Table of distance to the site's neighbours and change in volume per atom for point defects in crystals that contain nitrogen

For 6 point defects in crystals that contain nitrogen, this entry gives distance to the site's neighbours and change in volume per atom as obtained from PET-OMAD-S calculations in UPET 0.3.1.

```
crystal    crystal structure    defect  mean distance to neighbours (Å)  change in volume (%)
Ti3Nb2N5              I4/mmm     20% P                            2.501                15.167
Al2B3N5                   Cm  11.1% Si                            1.751                 3.005
TaNb2CN2                Immm    10% Hf                            2.204                 0.533
Ga5AsP2N2                R3m    20% Mg                            2.021                -0.167
GaInAsN                 P3m1     25% S                            2.500                -0.490
Ga2AsN                  P3m1    25% Ge                            2.428                -1.125
```

In this set, the distance to the site's neighbours does not follow the change in volume per atom in any recognizable way. Ti3Nb2N5 with 20% P shows the largest distance to the site's neighbours in the table (2.501 Å), while Al2B3N5 with 11.1% Si shows the smallest (1.751 Å).